Below are 15 crystals of space group R3 that contain oxygen with their lattice parameter a, elastic constant C11, longitudinal speed of sound and elastic constant C33. All values are calculated, with SevenNet-l3i5+D3(BJ) in SevenNet.

| crystal | a (Å) | C11 (GPa) | longitudinal speed of sound (km/s) | C33 (GPa) |
|---|---|---|---|---|
| HfZn2GeO6 | 5.180 | 340.94 | 6.469 | 266.1 |
| Y2Al3GaIn2O12 | 5.316 | 312.56 | 7.037 | 228.5 |
| LaSc2AlO6 | 5.450 | 310.12 | 7.328 | 238.8 |
| Y2AlGa3In2O12 | 5.364 | 296.72 | 6.623 | 221.4 |
| Mg2HfTiO6 | 5.187 | 296.26 | 6.768 | 228.0 |
| HfZn2SnO6 | 5.316 | 291.74 | 5.968 | 228.5 |
| ZrTiZn2O6 | 5.233 | 290.25 | 6.980 | 235.8 |
| Sc3InO6 | 5.395 | 288.97 | 7.498 | 226.0 |
| LaY2ScO6 | 5.807 | 258.60 | 6.284 | 146.4 |
| HfZn2PbO6 | 5.390 | 255.89 | 5.211 | 197.3 |
| La2YScO6 | 5.889 | 252.80 | 5.868 | 130.6 |
| Na2NbBiO6 | 5.618 | 219.53 | 5.839 | 162.7 |
| LiTaNbAgO6 | 5.352 | 201.18 | 4.227 | 83.3 |
| LaScFeBiO6 | 5.690 | 195.00 | 4.665 | 92.7 |
| MgZn5O6 | 5.658 | 189.02 | 5.997 | 186.2 |

I find that a higher elastic constant C33 usually goes with a higher longitudinal speed of sound here. The tendency does not hold for HfZn2GeO6 and Sc3InO6. The elastic constant C33 of HfZn2GeO6 is higher (266.1 GPa against 226.0 GPa), but its longitudinal speed of sound (6.469 km/s) is lower than that of Sc3InO6 (7.498 km/s). The same break occurs between HfZn2SnO6 and Y2AlGa3In2O12, too. In my data HfZn2SnO6 has an elastic constant C33 of 228.5 GPa and Y2AlGa3In2O12 one of 221.4 GPa, so the elastic constant C33 of HfZn2SnO6 is higher. Even so, the longitudinal speed of sound of HfZn2SnO6 comes out at 5.968 km/s, which is lower than the 6.623 km/s of Y2AlGa3In2O12. With an elastic constant C33 of 228.5 GPa for HfZn2SnO6 and 226.0 GPa for Sc3InO6, the two are close in elastic constant C33. Their longitudinal speed of sound, however, is 5.968 km/s and 7.498 km/s. In this table the highest longitudinal speed of sound belongs to Sc3InO6, with 7.498 km/s, and the lowest longitudinal speed of sound to LiTaNbAgO6, with 4.227 km/s.